Calculated distance to the site's neighbours and change in volume per atom of 7 point defects in crystals that contain indium. Method GFN1-xTB, program tblite 0.8.0.

| crystal | crystal structure | defect | mean distance to neighbours (Å) | change in volume (%) |
|---|---|---|---|---|
| AlInAs2 | R3m | 25% Cd | 2.72 | 1.18 |
| AlGaInAs3 | P3m1 | Cd-doped, cell of 24 atoms | 2.66 | 0.54 |
| GaInAsP | P3m1 | Hg-doped, cell of 32 atoms | 2.58 | -0.21 |
| InP | zinc blende | 3.7% Sn | 2.53 | -0.22 |
| In2AsP | P3m1 | Ge-doped, cell of 36 atoms | 2.41 | -0.92 |
| Ga3InAs2P2 | R3m | N-doped, cell of 32 atoms | 2.25 | -2.79 |
| Al5InAs4P2 | Pmm2 | O-doped, cell of 24 atoms | 2.06 | -3.47 |

Of all entries, AlInAs2 with 25% Cd has the largest distance to the site's neighbours and O-doped Al5InAs4P2 the smallest distance to the site's neighbours, with 2.72 Å and 2.06 Å. The sequence by change in volume per atom and the sequence by distance to the site's neighbours are the same throughout.